Overview of minimum optical phonon frequency, shear modulus and Debye temperature in crystals of 5 elements

All 14 crystals of 5 elements in the table were calculated in UPET with PET-MAD-S 1.6, and the minimum optical phonon frequency, shear modulus and Debye temperature given are the resulting values.

| crystal | min. optical phonon at Γ (cm⁻¹) | shear modulus (GPa) | elastic Debye temperature (K) |
|---|---|---|---|
| HfWSiGeO8 (P-1) | 119.8 | 152 | 662.68 |
| YSc4Al2InN8 (Cm) | 109.4 | 50 | 484.66 |
| Ga2InB3As2P4 (P1) | 95.5 | 64 | 481.41 |
| AlGaCu2SeS3 (P1) | 66.1 | 32 | 338.07 |
| AlInCu2SeS3 (P1) | 61.2 | 27 | 297.59 |
| ScAlCu2SeS3 (P1) | 61.0 | 20 | 284.78 |
| ZnAlInTe2S2 (C2) | 59.6 | 21 | 236.46 |
| CuAgHgGeS4 (I-4) | 33.1 | 20 | 228.65 |
| ZrZnCu2Se3S (P1) | 51.9 | 17 | 216.89 |
| Li2SeC2SN2 (Pm) | 51.1 | 5 | 213.06 |
| AlGaIn2Bi2As2 (Pmm2) | 36.2 | 24 | 210.83 |
| Li2ZnGeTe2Se2 (P1) | 52.2 | 15 | 205.38 |
| Li2HgSiTeSe3 (Cm) | 36.7 | 16 | 203.48 |
| ZnAg2GeTe2Se2 (P1) | 27.1 | 15 | 179.98 |

The minimum optical phonon frequency is highest for HfWSiGeO8 and lowest for ZnAg2GeTe2Se2, at 119.8 cm⁻¹ and 27.1 cm⁻¹ respectively. A higher Debye temperature tends to go with a higher minimum optical phonon frequency, although not in every case. Comparing CuAgHgGeS4 and Li2ZnGeTe2Se2 shows an exception. The Debye temperature is higher for CuAgHgGeS4 (228.65 K) than for Li2ZnGeTe2Se2 (205.38 K). The minimum optical phonon frequency, however, is lower for CuAgHgGeS4 (33.1 cm⁻¹) than for Li2ZnGeTe2Se2 (52.2 cm⁻¹). Taking only the 8 crystals that contain selenium, the mean minimum optical phonon frequency is 50.9 cm⁻¹. For the others it is 75.6 cm⁻¹.